Here we have 15 zinc-doped crystals. For each one the table gives the maximum atomic spin moment and gap between filled and empty levels. These are calculated values, from HSE06 runs in the unnamed plane-wave code. Keep in mind where the structures come from. They were relaxed earlier with r2SCAN.

```
crystal    crystal structure                      defect  max. spin moment of an atom (μB)  gap between filled and empty levels (eV)
MnS                    I-4m2  Zn-doped, cell of 32 atoms                               4.3                                      3.34
MnAlO3                   P-1  Zn-doped, cell of 30 atoms                               3.3                                      1.95
HfSiO4              I4_1/amd  Zn-doped, cell of 48 atoms                               0.4                                      0.77
Al5HO8                P6_3mc  Zn-doped, cell of 28 atoms                               0.3                                      0.53
Ca2Ga2O5                Ima2  Zn-doped, cell of 36 atoms                               0.2                                      0.42
BiFeO3                   R3c  Zn-doped, cell of 30 atoms                               4.1                                      0.24
AlGaB4N6                  Cm  Zn-doped, cell of 72 atoms                               0.2                                      0.22
GaAgO2                Pna2_1  Zn-doped, cell of 32 atoms                               0.3                                      0.06
YGa2N3                  P3m1  Zn-doped, cell of 24 atoms                               0.2                                      0.00
In2Si2O7               Fd-3m  Zn-doped, cell of 44 atoms                               0.2                                      0.00
YScAlInO6                 R3  Zn-doped, cell of 40 atoms                               0.1                                      0.00
SrTiO3                I4/mcm  Zn-doped, cell of 40 atoms                               0.2                                      0.00
Ge3N4                 P6_3/m  Zn-doped, cell of 42 atoms                               0.6                                      0.00
Al2O3                    R3m  Zn-doped, cell of 35 atoms                               0.1                                      0.00
Sr2NbAlO6              Fm-3m  Zn-doped, cell of 40 atoms                               0.1                                      0.00
```

A rough rule holds in this set. A larger maximum atomic spin moment tends to come with a larger gap between filled and empty levels. Treat it as a tendency only. Here is a case that breaks the rule. Zn-doped Ge3N4 has a maximum atomic spin moment of 0.6 μB, Zn-doped Ca2Ga2O5 one of 0.2 μB. So the maximum atomic spin moment is larger for Zn-doped Ge3N4. Its gap between filled and empty levels is 0.00 eV, though, and that is smaller than 0.42 eV for Zn-doped Ca2Ga2O5.